# Results for crystals that contain oxygen: bulk modulus, shear modulus and density

Calculated bulk modulus, shear modulus and density are given for 11 crystals that contain oxygen. The calculations used r2SCAN and were run in the unnamed plane-wave code.

```
crystal,bulk modulus (GPa),shear modulus (GPa),density (g/cm³)
ZrHf3O8 (P2/m),223,106.03,8.3
ScWO4 (Cmmm),221,93.70,7.0
NiO (P4_2/mmc),215,62.96,6.4
Sc2AlInO6 (R3),197,87.84,4.9
NiCuO2 (P-4m2),188,34.75,6.3
WMo2O9 (Cmmm),182,115.33,4.8
Ba2SrHf3O9 (P4/mmm),172,107.57,8.0
BaSrO2 (P-3m1),82,37.75,5.7
GeO2 (P3_221),41,27.14,4.3
SiO2 (P3_121),38,43.56,2.6
GeO2 (P4_12_12),21,25.77,3.9
```

In general, the bulk modulus is higher where the density is higher. The relation is a tendency, not a rule. A counterexample is Ba2SrHf3O9 against Sc2AlInO6: its density is higher (8.0 g/cm³ against 4.9 g/cm³), but its bulk modulus of 172 GPa is lower than the 197 GPa of Sc2AlInO6. In this table the density is highest for ZrHf3O8 and lowest for SiO2, with values of 8.3 g/cm³ and 2.6 g/cm³.